For 14 crystals that contain yttrium, we calculated the elastic constant C12 and elastic constant C44 with PET-OMat-S, using UPET. The results are collected in the table below.

| crystal | C12 (GPa) | C44 (GPa) |
|---|---|---|
| YAlN2 (P4/mmm) | 58 | 145 |
| YGaN2 (P4/mmm) | 43 | 104 |
| YAl3O6 (R3) | 152 | 89 |
| Y3Sc2GaN6 (P3m1) | 118 | 78 |
| YO (rock salt) | 43 | 65 |
| YIn2Ru3 (P6/mmm) | 117 | 58 |
| CaY2Ge2 (P4/mbm) | 43 | 46 |
| YSc3In4N8 (P3m1) | 101 | 43 |
| YRhAs (I4_1md) | 91 | 34 |
| Y2Sc6CN (Fm-3m) | 58 | 29 |
| YZrCu2Ru2 (P3m1) | 126 | 23 |
| YMgBiSb (P4/nmm) | 44 | 22 |
| YCd2Si2 (P-3m1) | 43 | 22 |
| YCoS3 (cubic perovskite) | 79 | 6 |

The data give no clear sign that the elastic constant C12 depends on the elastic constant C44.